**Mean nearest-neighbour distance and density of states near the Fermi level across crystals of space group I4/mmm**

This table gives calculated mean nearest-neighbour distance and density of states near the Fermi level for 11 crystals of space group I4/mmm. The calculations used PBEsol and were run in Quantum ESPRESSO.

```
crystal   mean nearest-neighbour distance (Å)  DOS within 0.2 eV of the Fermi level (states/eV per atom)
YPd2B2C                                1.9161                                                        0.4
Hf4TiN5                                2.1883                                                        0.3
Ba2RuO4                                2.1978                                                        0.6
CaRu2As2                               2.5761                                                        0.3
NiCuIr2                                2.5859                                                        1.3
Nb3Cu4                                 2.5993                                                        0.7
Pt5Ir4                                 2.7200                                                        1.4
NbW4                                   2.7341                                                        0.3
TaW2                                   2.7419                                                        0.4
TaAl2                                  2.7866                                                        0.7
BaIn4                                  3.0526                                                        0.3
```

By mean nearest-neighbour distance, BaIn4 comes out on top with 3.0526 Å and YPd2B2C at the bottom with 1.9161 Å. Sorting by density of states near the Fermi level leaves the mean nearest-neighbour distance scattered without a visible pattern.